# Strontium vacancies: defect formation energy, maximum shift of a host atom and outward shift of the neighbours

Values of defect formation energy, maximum shift of a host atom and outward shift of the neighbours are given for 9 strontium vacancies. All were obtained from MACE-MPA-0 calculations performed with MACE.

```
crystal,crystal structure,defect,defect formation energy (eV),max. shift of a host atom (Å),mean outward shift of neighbours (Å)
SrIrO3,Cmcm,"Sr vacancy, cell of 29 atoms",4.87,0.26,0.06
BaSr2O3,P-3m1,"Sr vacancy, cell of 23 atoms",6.50,0.26,0.24
Sr2ZrRuO6,I4/m,"Sr vacancy, cell of 29 atoms",5.42,0.26,0.06
Sr2TiSnO6,C2/m,"Sr vacancy, cell of 29 atoms",8.26,0.22,0.09
SrCl2,fluorite,"Sr vacancy, cell of 23 atoms",9.79,0.16,0.16
BaSr2Ti3O9,P-3m1,"Sr vacancy, cell of 29 atoms",8.11,0.15,0.04
Sr3P4,Fdd2,"Sr vacancy (site 2 of 2), cell of 27 atoms",0.80,0.15,0.00
Sr2LiGe3,Pnnm,"Sr vacancy (11-fold site), cell of 47 atoms",2.31,0.13,-0.06
SrAg2Si2,I4/mmm,"Sr vacancy, cell of 24 atoms",3.34,0.07,-0.03
```

Averaged over the 5 crystals that contain oxygen, the maximum shift of a host atom is 0.23 Å. Over the other crystals it is 0.13 Å. In general, the maximum shift of a host atom is larger where the outward shift of the neighbours is larger. The Sr vacancy in SrCl2 and the Sr vacancy in SrIrO3 are one exception. The Sr vacancy in SrCl2 has the larger outward shift of the neighbours of the two, 0.16 Å compared with 0.06 Å, while its maximum shift of a host atom, 0.16 Å, is smaller than that of the Sr vacancy in SrIrO3, 0.26 Å. All defects are neutral, and their energies refer to atoms exchanged with the pure elements.